For each of 11 films that contain oxygen, the ionisation energy, minimum direct gap and electron affinity were calculated with PBEsol using VASP and are given in the table below. Structural relaxation was done separately, with PBE, prior to these calculations.

| crystal | crystal structure | film | ionisation energy (eV) | minimum direct gap (eV) | electron affinity (eV) |
|---|---|---|---|---|---|
| Sr2MgB2O6(100) | C2/m | 4.0 Å | 4.126 | 2.67 | 1.46 |
| ZrO2(100) | P4_2/nmc | 5.4 Å | 5.006 | 2.64 | 2.37 |
| Cu2O(111) | Pn-3m | 5.0 Å | 5.318 | 0.76 | 4.57 |
| Al2O3(0001) | R-3c | 4.4 Å | 5.593 | 3.40 | 2.20 |
| Ta2O5(010) | Cmmm | 13.1 Å | 5.669 | 1.89 | 4.78 |
| ZnO(10-10) | wurtzite | 5.7 Å | 5.924 | 1.27 | 4.65 |
| NbNO(110) | I4_1md | 5.6 Å | 6.426 | 1.89 | 4.53 |
| KClO3(100) | Pnma | 6.9 Å | 6.580 | 5.65 | 0.93 |
| LiNbO3(11-20) | R3c | 5.2 Å | 6.793 | 3.38 | 3.50 |
| TaNO(001) | P2_1/c | 10.3 Å | 6.979 | 1.85 | 5.15 |
| GeO2(0001) | P3_221 | 7.7 Å | 8.251 | 2.55 | 5.76 |

The minimum direct gap is largest for KClO3(100), at 5.65 eV, and smallest for Cu2O(111), at 0.76 eV. Sorting by minimum direct gap shows a tendency: a larger minimum direct gap is usually paired with a smaller electron affinity. One exception is GeO2(0001) against Cu2O(111): GeO2(0001) has the larger minimum direct gap (2.55 eV against 0.76 eV), yet its electron affinity is larger (5.76 eV against 4.57 eV).